Computed formation energy and mean nearest-neighbour distance across crystals that contain niobium

For this table we calculated the formation energy and mean nearest-neighbour distance of 8 crystals that contain niobium, using LDA as implemented in VASP 6.6.1.

```
crystal	structure	formation energy (eV/atom)	mean nearest-neighbour distance (Å)
Ta3NbCo8	P3m1	-0.30	2.45
TaNbCo6	P4/mmm	-0.31	2.51
Cs2TaNbO6	P4/mmm	-2.78	2.20
Nb2MnGe	Ama2	-0.25	2.49
TaNbW2S8	P-6m2	-1.11	2.42
Zr2Nb3N5	R-3m	-1.74	2.20
Nb2S5	I4/mmm	-0.56	2.30
NbAl5Ni4	P4/mmm	-0.64	2.49
```

The formation energy spans from -2.78 eV/atom for Cs2TaNbO6 up to -0.25 eV/atom for Nb2MnGe. As a rule of thumb for this set, the larger the mean nearest-neighbour distance, the higher the formation energy, with some exceptions. An example that goes the other way: the mean nearest-neighbour distance of TaNbCo6 (2.51 Å) is larger than that of Nb2MnGe (2.49 Å), and still TaNbCo6 has a lower formation energy, -0.31 eV/atom compared with -0.25 eV/atom.